# The calculated density of states near the Fermi level and maximum atomic spin moment of a set of crystals of space group Pm

For each of 6 crystals of space group Pm, the table gives the density of states near the Fermi level and maximum atomic spin moment, computed with TPSS using the VASP 6.6.1 code. Before any of these values were calculated, the structures were relaxed using PBEsol.

```
crystal       DOS within 0.2 eV of the Fermi level (states/eV per atom)  max. spin moment of an atom (μB)
MnAl5Co2AuPt                                                        0.4                             1.701
MnAl5Co2NiPt                                                        0.5                             1.229
Co6NiRu                                                             1.2                             1.713
MnAl5Co2PtIr                                                        0.4                             1.107
Co6NiRh                                                             1.1                             1.736
MnAl5Co2CuPt                                                        0.5                             1.346
```

Where the maximum atomic spin moment is larger, the density of states near the Fermi level is usually higher as well. The trend is not without exceptions. The maximum atomic spin moment of MnAl5Co2AuPt is larger than that of MnAl5Co2NiPt, 1.701 μB compared with 1.229 μB, but the density of states near the Fermi level of MnAl5Co2AuPt is lower: 0.4 states/eV per atom against 0.5 states/eV per atom. Although MnAl5Co2AuPt and Co6NiRu barely differ in maximum atomic spin moment (1.701 μB and 1.713 μB), their density of states near the Fermi level is clearly different (0.4 states/eV per atom and 1.2 states/eV per atom).